A look at band gap and effective electron mass in crystals that contain oxygen

For 14 crystals that contain oxygen, the band gap and effective electron mass shown below come from calculations with r2SCAN, run in the unnamed plane-wave code.

| crystal | structure | band gap (eV) | electron mass (mₑ) |
|---|---|---|---|
| ScAlO3 | P6_3/mmc | 4.576 | 1.419 |
| Ba2CaHf3O9 | P-3m1 | 4.215 | 0.494 |
| K3TaO8 | I-42m | 3.944 | 1.483 |
| SnSiO4 | F-43m | 3.750 | 0.507 |
| KScZr2O6 | Pmm2 | 3.501 | 2.689 |
| K2La2Si3O10 | I4/mmm | 3.325 | 0.472 |
| Zr2GeSnO8 | I-42m | 3.192 | 0.475 |
| NaLuTi2O6 | Amm2 | 2.850 | 1.619 |
| SiGe2SnO8 | C2/m | 2.761 | 0.288 |
| Mg2TaSb3O12 | Cmm2 | 2.711 | 0.455 |
| SrCaGe2O6 | Pmma | 1.305 | 0.206 |
| Cs2Sn2O3 | R-3m | 1.297 | 0.323 |
| BaNaTiBiO6 | F-43m | 1.228 | 0.353 |
| Ba2InPO6 | P4/mmm | 0.709 | 0.264 |

ScAlO3 tops the list for band gap with 4.576 eV, while Ba2InPO6 comes last with 0.709 eV. Where the effective electron mass is larger, the band gap is mostly larger too. NaLuTi2O6 and Ba2CaHf3O9 go against this tendency. NaLuTi2O6 has the larger effective electron mass (1.619 mₑ against 0.494 mₑ), yet its band gap is smaller than that of Ba2CaHf3O9: 2.850 eV compared with 4.215 eV. Likewise, the effective electron mass of KScZr2O6 is larger than that of ScAlO3, 2.689 mₑ compared with 1.419 mₑ, and still its band gap is smaller: 3.501 eV for KScZr2O6, 4.576 eV for ScAlO3.